Each row of the table is one of 13 films with (110) faces, and the columns give the ionisation energy and electron affinity. All values come from calculations with HSE06, run in VASP. All crystal structures in this set come from an earlier relaxation with PBE.

| crystal | crystal structure | film | ionisation energy (eV) | electron affinity (eV) |
|---|---|---|---|---|
| CsH(110) | CsCl type | 5.4 Å | 3.439 | 0.69 |
| KCl(110) | rock salt | 20.3 Å | 6.768 | 1.20 |
| SiGe(110) | zinc blende | 4.0 Å, H-capped | 5.469 | 2.56 |
| RbKAu2(110) | Heusler | 8.7 Å | 3.684 | 2.73 |
| SiC(110) | zinc blende | 9.3 Å, H-capped | 5.733 | 2.75 |
| AlN(110) | zinc blende | 9.3 Å | 6.551 | 2.75 |
| SiS2(110) | I-42d | 9.5 Å | 7.497 | 3.99 |
| InN(110) | zinc blende | 3.6 Å | 6.042 | 4.07 |
| CdSe(110) | zinc blende | 8.7 Å | 6.307 | 4.08 |
| InSb(110) | zinc blende | 7.0 Å | 4.972 | 4.11 |
| LiBiI4(110) | Imma | 12.5 Å | 6.935 | 4.17 |
| InCuSe2(110) | I-42d | 8.3 Å | 5.710 | 4.22 |
| HgCdSe2(110) | Pmn2_1 | 11.4 Å | 6.034 | 4.54 |

HgCdSe2(110) has the largest electron affinity in this set, 4.54 eV, while CsH(110) has the smallest, 0.69 eV. Comparing the ionisation energy with the electron affinity across the table, no clear pattern appears. If the table is split into the 3 crystals that contain selenium and the rest, the mean electron affinity is 4.28 eV for the first group and 2.90 eV for the second.